Here we compare 11 films with (001) faces by their surface energy and density of states near the Fermi level. All values come from calculations with PBEsol in VASP.

```
crystal,crystal structure,film,surface energy (J/m²),DOS within 0.2 eV of the Fermi level (states/eV per atom)
Co(001),fcc,10.4 Å,2.944,1.1
AuSb2(001),Pa-3,10.0 Å,0.448,0.4
ScBi(001),rock salt,9.0 Å,0.593,0.2
ReTe2(001),Pa-3,13.1 Å,0.643,0.6
RhSn(001),P2_13,7.7 Å,1.204,0.6
FeNi(001),C2/m,4.3 Å,2.745,1.1
Ir(001),fcc,11.5 Å,3.295,1.0
In2Te(001),C2/m,12.6 Å,0.160,0.3
TiCu2(001),Cmcm,4.4 Å,1.814,0.8
Ta6Mo(001),C2/m,21.7 Å,3.041,1.1
TiN(001),rock salt,6.3 Å,1.461,0.4
```

Of all entries, Ir(001) has the highest surface energy, at 3.295 J/m², and In2Te(001) the lowest surface energy, at 0.160 J/m². Crystals with a higher surface energy mostly have a higher density of states near the Fermi level as well.

The tendency does not hold for Ir(001) and Co(001). Although Ir(001) has a higher surface energy (3.295 J/m² against 2.944 J/m²), its density of states near the Fermi level is lower than that of Co(001) (1.0 states/eV per atom against 1.1 states/eV per atom). TiN(001) and ReTe2(001) also break the tendency: TiN(001) has the higher surface energy, 1.461 J/m² against 0.643 J/m², but its density of states near the Fermi level of 0.4 states/eV per atom is lower than the 0.6 states/eV per atom of ReTe2(001).